### Maximum atomic spin moment and gap between filled and empty levels of point defects in crystals that contain tellurium, computed values

The table below lists the maximum atomic spin moment and gap between filled and empty levels of 16 point defects in crystals that contain tellurium, all calculated with r2SCAN+rVV10 in the unnamed plane-wave code. The calculations start from structures that had already been relaxed with r2SCAN.

| crystal | crystal structure | defect | max. spin moment of an atom (μB) | gap between filled and empty levels (eV) |
|---|---|---|---|---|
| MgZnCd2TeS3 | Pm | Tl-doped, cell of 32 atoms | 0.163 | 0.04 |
| Ga2Ag2TeS3 | C2 | Pb-doped, cell of 32 atoms | 0.155 | 0.09 |
| ZnTe | zinc blende | Ru-doped, cell of 32 atoms | 1.466 | 0.00 |
| CuPb2TeO6 | I4/m | F-doped, cell of 50 atoms | 0.654 | 0.00 |
| Li4Nb3Mn3Te2O16 | Cm | Li vacancy (site 1 of 4), cell of 27 atoms | 4.057 | 0.78 |
| Sr2NiTeO6 | I4/m | La-doped, cell of 50 atoms | 1.576 | 0.00 |
| ZnCdTe2 | Cm | Sb-doped, cell of 32 atoms | 0.324 | 0.59 |
| InBi2SbTe4S2 | – | Mg-doped, sheet, cell of 20 atoms | 0.095 | 0.00 |
| Na2Cu2TeO6 | C2/m | Na vacancy, cell of 32 atoms | 0.678 | 0.00 |
| MgZn3Te4 | Pmm2 | Sb-doped, cell of 32 atoms | 0.284 | 0.55 |
| MgZn6Te2Se5 | R3m | Sb-doped, cell of 42 atoms | 0.353 | 0.00 |
| SrGa2Te2Se2 | Cccm | Sb-doped, cell of 28 atoms | 0.316 | 0.65 |
| Mg2AlAgTe4 | I-42m | Sb-doped, cell of 40 atoms | 0.260 | 0.47 |
| AgInTe2 | I-42d | Bi-doped, cell of 32 atoms | 0.302 | 0.12 |
| Cs2MnTe2 | C2/c | Rb-doped, cell of 30 atoms | 4.351 | 2.52 |
| AlCd2AgTe4 | Amm2 | 25% Fe | 3.390 | 0.35 |

No evident connection between the gap between filled and empty levels and the maximum atomic spin moment emerges from these data. At one end of the range stands Rb-doped Cs2MnTe2, whose maximum atomic spin moment of 4.351 μB is the largest in the table, and at the other end Mg-doped InBi2SbTe4S2, with 0.095 μB.